Calculated elastic constant C11, volume per atom, minimum optical phonon frequency and bulk modulus of crystals that contain aluminium

The table below gives the elastic constant C11, volume per atom, minimum optical phonon frequency and bulk modulus of 20 crystals that contain aluminium, as calculated with MACE-MPA-0 in MACE.

| crystal | C11 (GPa) | volume per atom (Å³) | min. optical phonon at Γ (cm⁻¹) | bulk modulus (GPa) |
|---|---|---|---|---|
| LiAlTe2 (R3m) | 45.8 | 30.15 | 38 | 28.83 |
| AlGa3SbN3 (P3m1) | 180.6 | 15.40 | 39 | 71.84 |
| AlAgSnTe4 (I-4) | 33.9 | 34.74 | 40 | 24.91 |
| AlIn5Pd3 (P3m1) | 104.2 | 21.80 | 40 | 71.77 |
| Hf5Al2C3 (R-3m) | 314.6 | 15.80 | 46 | 163.21 |
| Y4AlPd4Bi (P4/m) | 104.9 | 22.61 | 56 | 76.42 |
| AlGa2PN2 (P3m1) | 175.3 | 13.90 | 58 | 106.65 |
| AlIn2AsP2 (I-4m2) | 122.7 | 25.32 | 61 | 71.70 |
| Al2CuAg (P3m1) | 123.2 | 15.48 | 70 | 90.47 |
| AlInO3 (P6_3/mmc) | 271.9 | 11.23 | 91 | 178.88 |
| TaAlW4Mo2 (P4/mmm) | 422.8 | 16.01 | 103 | 287.24 |
| Al3NiCuRu (P3m1) | 278.9 | 12.94 | 115 | 164.09 |
| NbAl2Ni (I-4m2) | 186.2 | 14.91 | 123 | 147.69 |
| AlInB2N4 (P-4m2) | 438.2 | 9.15 | 130 | 221.93 |
| TiAlNi2 (Heusler) | 189.3 | 12.71 | 133 | 156.16 |
| Al3BP2N2 (P-4m2) | 215.9 | 13.10 | 157 | 125.59 |
| TaAlO4 (I-4m2) | 354.9 | 11.80 | 159 | 175.47 |
| Al2CoNi (Heusler) | 239.4 | 11.81 | 190 | 176.94 |
| NbMnAlCo (F-43m) | 271.6 | 13.29 | 211 | 175.66 |
| Al2CO (P-4m2) | 346.1 | 11.28 | 282 | 173.65 |

The bulk modulus is highest for TaAlW4Mo2 (287.24 GPa) and lowest for AlAgSnTe4 (24.91 GPa). A tendency can be seen for the elastic constant C11 to be higher where the bulk modulus is higher. An exception is seen with Al2CoNi and Hf5Al2C3: Al2CoNi has the higher bulk modulus (176.94 GPa against 163.21 GPa), yet its elastic constant C11 (239.4 GPa) is lower than that of Hf5Al2C3 (314.6 GPa). It cannot be concluded from these calculations that all of the crystals can be made. Some of them have so far existed only on paper.